# Point defects in crystals that contain titanium: calculated outward shift of the neighbours and maximum shift of a host atom

This table collects calculated outward shift of the neighbours and maximum shift of a host atom for 7 point defects in crystals that contain titanium, obtained with PET-OMat-S in UPET.

| crystal | crystal structure | defect | mean outward shift of neighbours (Å) | max. shift of a host atom (Å) |
|---|---|---|---|---|
| Hf2TiVO8 | Pm | V-on-Hf antisite (site 2 of 2), cell of 24 atoms | -0.093 | 0.158 |
| TiVSi4 | P2/c | Si vacancy (next to 5 Si, 2 Ti and 3 V), cell of 23 atoms | -0.032 | 0.147 |
| TiCo2 | cubic Laves | Co-on-Ti antisite, cell of 24 atoms | -0.045 | 0.181 |
| TiVBe4 | F-43m | Be vacancy, cell of 23 atoms | 0.039 | 0.054 |
| Ti3TaSi4 | Pmmm | Ti-on-Ta antisite, cell of 32 atoms | -0.022 | 0.045 |
| Ti2Ni | antifluorite | Ti-on-Ni antisite, cell of 24 atoms | 0.049 | 0.049 |
| TiCoNiSi6 | P3m1 | Ti-on-Ni antisite, cell of 36 atoms | 0.126 | 0.344 |

The values of maximum shift of a host atom span from 0.344 Å for the Ti-on-Ni antisite in TiCoNiSi6 down to 0.045 Å for the Ti-on-Ta antisite in Ti3TaSi4. The table shows no clear relation between the maximum shift of a host atom and the outward shift of the neighbours.